Here are calculated change in volume per atom and distance to the site's neighbours for 12 point defects in crystals that contain iron. The calculations were done with SevenNet-l3i5 in SevenNet.

```
crystal	crystal structure	defect	change in volume (%)	mean distance to neighbours (Å)
FeN	I-4m2	12.5% Se, +2.4% biaxial strain in the (001) plane	6.4	2.2568
AlFe	CsCl type	Cd-doped, cell of 32 atoms	2.0	2.5710
Fe2CoNiB4	Pm	12.5% Cu	1.0	2.2026
Fe5Co2Ni3	P2/m	10% Pt	0.7	2.5442
Fe7Co4Ni3	P4/mmm	14.3% Cu	0.4	2.6112
FeCo3Ni3Pt	P-4m2	Mn-doped, cell of 32 atoms	0.3	2.5901
Al2Fe6C	P4/mmm	Mn-doped, cell of 36 atoms	0.3	1.9097
Fe3Re	P6_3/mmc	16.7% Ti	0.2	2.5619
Fe2Ni	I4/mmm	11.1% Cu	0.0	2.5508
FeNi4Ru3	R-3m	25% Co	-0.1	2.5795
MnFeNi2	P4/mmm	25% Co	-1.2	2.5207
LaFeBi2O6	R3	Cd-doped, cell of 30 atoms	-2.4	2.3945
```

Of all entries, Fe7Co4Ni3 with 14.3% Cu has the largest distance to the site's neighbours, at 2.6112 Å, and Mn-doped Al2Fe6C has the smallest, at 1.9097 Å. In this set, change in volume per atom and distance to the site's neighbours do not seem to be related in any clear way.